Calculated values of formation energy and maximum zone-centre phonon frequency without LO shift are given below for 10 crystals that contain gallium. All were obtained with PBE+D3(BJ) using CP2K.

```json
[
  {"crystal": "GaSbAsN (Pmm2)", "formation energy (eV/atom)": 0.236, "max. phonon at Γ, no LO shift (cm⁻¹)": 432.68},
  {"crystal": "GaIn2Sb2As (Imm2)", "formation energy (eV/atom)": -0.099, "max. phonon at Γ, no LO shift (cm⁻¹)": 238.32},
  {"crystal": "GaInSbN (Pmm2)", "formation energy (eV/atom)": 0.081, "max. phonon at Γ, no LO shift (cm⁻¹)": 529.71},
  {"crystal": "GaInSb2 (P3m1)", "formation energy (eV/atom)": -0.047, "max. phonon at Γ, no LO shift (cm⁻¹)": 222.00},
  {"crystal": "Ga2AsP (R3m)", "formation energy (eV/atom)": -0.372, "max. phonon at Γ, no LO shift (cm⁻¹)": 356.40},
  {"crystal": "AlGaInAs3 (P3m1)", "formation energy (eV/atom)": -0.279, "max. phonon at Γ, no LO shift (cm⁻¹)": 365.50},
  {"crystal": "GaInBiP (R3m)", "formation energy (eV/atom)": -0.065, "max. phonon at Γ, no LO shift (cm⁻¹)": 322.20},
  {"crystal": "AlGaIn2Sb4 (P-4m2)", "formation energy (eV/atom)": -0.075, "max. phonon at Γ, no LO shift (cm⁻¹)": 312.50},
  {"crystal": "GaInP2 (P3m1)", "formation energy (eV/atom)": -0.283, "max. phonon at Γ, no LO shift (cm⁻¹)": 357.75},
  {"crystal": "GaInAs2 (P3m1)", "formation energy (eV/atom)": -0.200, "max. phonon at Γ, no LO shift (cm⁻¹)": 243.48}
]
```

For these crystals, the maximum zone-centre phonon frequency without LO shift cannot be judged from the formation energy, as no clear trend is seen.